This table collects calculated formation energy, band gap and lattice parameter a for 11 crystals of space group P3m1, obtained with revPBE+D3(BJ) in Quantum ESPRESSO. Unlike the other columns, the mean atomic mass comes directly from the formula, not from the calculations.

```
crystal,formation energy (eV/atom),band gap (eV),a (Å),mean atomic mass (u)
BAsPN,0.31,0.000,3.0281,32.7
Ga3AsN4,-0.07,0.147,3.2134,42.5
AlIn2SbN2,-0.28,0.000,3.2487,67.7
Ga3InN4,-0.34,0.759,3.2699,47.5
InBPN,-0.17,0.000,3.3191,42.7
Mg2SeS,-1.37,3.154,4.0788,39.9
AlIn2SbP2,-0.10,0.000,4.1684,73.4
Cd2SeS,-0.59,0.870,4.2195,84.0
Hg2SeS,-0.14,0.000,4.2545,128.1
AlIn2SbAs2,-0.09,0.000,4.2876,88.0
CdPbI4,-0.93,1.907,4.3431,137.9
```

The formation energy ranges from −1.37 eV/atom for Mg2SeS to 0.31 eV/atom for BAsPN. Most crystals with a larger band gap show a lower formation energy, although the pattern is not strict.

The tendency does not hold for Ga3AsN4 and AlIn2SbN2. With 0.147 eV against 0.000 eV, Ga3AsN4 leads in band gap, while its formation energy of −0.07 eV/atom is higher than the −0.28 eV/atom of AlIn2SbN2. The 3 crystals that contain arsenic have a mean formation energy of 0.05 eV/atom, the others a mean of −0.49 eV/atom.